**Data on density and lattice parameter a for crystals of space group I-42d that contain nitrogen**

Calculations with PET-OMat-S+D3(BJ) in UPET gave the density and lattice parameter a shown here for 7 crystals of space group I-42d that contain nitrogen.

```
crystal  density (g/cm³)   a (Å)
MgSiN2               3.2  4.6131
ZnSnN2               6.5  4.7673
NaPN2                3.2  4.9539
LiPN2                3.0  4.5066
BeSiN2               3.3  4.0471
GaAlN2               4.7  4.4415
CuPN2                5.4  4.4591
```

The data give no consistent trend of density with lattice parameter a. Across the table, the lattice parameter a ranges from 4.0471 Å for BeSiN2 to 4.9539 Å for NaPN2.